## Calculated density of states near the Fermi level, outward shift of the neighbours and defect formation energy across point defects in crystals that contain zirconium

Quantum ESPRESSO was used to compute the density of states near the Fermi level, outward shift of the neighbours and defect formation energy of 11 point defects in crystals that contain zirconium with PBEsol. The table collects the results.

| crystal | crystal structure | defect | DOS within 0.4 eV of the Fermi level (states/eV per atom) | mean outward shift of neighbours (Å) | defect formation energy (eV) |
|---|---|---|---|---|---|
| Zr2Hf2CN2 | R3m | Hf vacancy (6-fold site), cell of 27 atoms | 0.462 | 0.098 | 5.8 |
| Zr2CN | R-3m | C vacancy, cell of 27 atoms | 0.267 | 0.093 | 1.5 |
| ZrV | CsCl type | Zr-on-V antisite, cell of 32 atoms | 1.370 | 0.080 | 0.6 |
| ZrTiNbN3 | Imm2 | Zr-on-Ti antisite, cell of 30 atoms | 0.385 | 0.061 | 0.0 |
| ZrNb3C2N2 | P3m1 | N vacancy (next to 6 Nb), cell of 31 atoms | 0.369 | 0.009 | 2.3 |
| Zr2Hf2CN3 | P-6m2 | N-on-C antisite, cell of 32 atoms | 0.278 | 0.007 | -2.4 |
| ZrZnNi4 | F-43m | Zn-on-Ni antisite, cell of 24 atoms | 0.691 | 0.005 | 0.4 |
| Zr3Hg | Pm-3n | Zr-on-Hg antisite, cell of 32 atoms | 0.983 | -0.002 | 2.0 |
| ZrMo2 | cubic Laves | Mo-on-Zr antisite, cell of 24 atoms | 0.709 | -0.021 | 1.3 |
| ZrTiSi4 | Amm2 | Si vacancy (site 1 of 4), cell of 29 atoms | 0.294 | -0.040 | 1.2 |
| CaZrPt6B | P4mm | B vacancy, cell of 35 atoms | 0.305 | -0.141 | 1.2 |

The outward shift of the neighbours and the defect formation energy show no clear link in this table. The Hf vacancy in Zr2Hf2CN2 has the largest outward shift of the neighbours in the table, at 0.098 Å. The B vacancy in CaZrPt6B has the smallest, at -0.141 Å. Split the table in two. The 5 crystals that contain nitrogen average 0.054 Å in outward shift of the neighbours, the rest -0.020 Å.